Computed density and volume per atom of crystals that contain ruthenium

All values in the following table come from SevenNet-l3i5 calculations in SevenNet 0.13.0 and give the density and volume per atom of 12 crystals that contain ruthenium.

| crystal | density (g/cm³) | volume per atom (Å³) |
|---|---|---|
| PtRu9 (P-6m2) | 13.0 | 14.2 |
| Sr2RuS2O2 (Imm2) | 4.8 | 18.5 |
| CoRu5 (P-3m1) | 11.5 | 13.5 |
| Sr3Ru2O7 (I4/mmm) | 5.9 | 13.6 |
| Al2Ru (Fddd) | 6.1 | 14.1 |
| Ru2AsP (Pmc2_1) | 8.6 | 14.9 |
| ZrRuAs (P-62m) | 8.8 | 16.7 |
| FeRuBi2O6 (C2/m) | 8.6 | 13.0 |
| BaSrRu2O6 (Imm2) | 6.6 | 13.1 |
| TaCo3Ru3Mo (Pm) | 11.8 | 13.3 |
| Co2NiRuSi8 (R3m) | 5.2 | 13.4 |
| RuGe (P2_13) | 9.8 | 14.7 |

The largest volume per atom in the table belongs to Sr2RuS2O2 (18.5 Å³), and the smallest to FeRuBi2O6 (13.0 Å³). The density does not follow the volume per atom in any recognisable pattern across this set. We obtain density as mean atomic mass over volume per atom. Taking the mass in u and the volume in Å³, the result needs to be multiplied by 1.6605 to come out in g/cm³. Although the volume per atom of BaSrRu2O6 (13.1 Å³) is almost equal to that of TaCo3Ru3Mo (13.3 Å³), the two crystals differ markedly in density: 6.6 g/cm³ against 11.8 g/cm³.